### Calculated mean nearest-neighbour distance, minimum direct gap and effective hole mass of crystals of space group C2/m

The table lists the mean nearest-neighbour distance, minimum direct gap and effective hole mass of 7 crystals of space group C2/m, calculated with PBE in CP2K 2026.2. Unlike the other columns, the mean atomic mass was derived from the chemical formula rather than from the calculations.

| crystal | mean nearest-neighbour distance (Å) | mean atomic mass (u) | minimum direct gap (eV) | hole mass (mₑ) |
|---|---|---|---|---|
| CdPb3Se4 | 2.980 | 131.24 | 0.787 | 0.2 |
| RbKLa2Se4 | 3.146 | 89.78 | 2.247 | 0.6 |
| GaBiO3 | 2.060 | 65.34 | 1.739 | 0.8 |
| Ga4GeO8 | 1.885 | 36.89 | 1.827 | 3.2 |
| Y2Ti2O7 | 1.915 | 35.05 | 3.904 | 2.0 |
| Li2CdSiO4 | 1.918 | 27.30 | 2.592 | 1.3 |
| MgGeC2N4 | 1.507 | 22.12 | 1.593 | 0.4 |

The mean nearest-neighbour distance ranged from 1.507 Å for MgGeC2N4 to 3.146 Å for RbKLa2Se4. When the crystals were compared pairwise, the one with the higher mean atomic mass usually also had the larger mean nearest-neighbour distance. An exception was Ga4GeO8, whose mean atomic mass of 36.89 u exceeded the 27.30 u of Li2CdSiO4, while its mean nearest-neighbour distance of 1.885 Å was smaller than the 1.918 Å of Li2CdSiO4.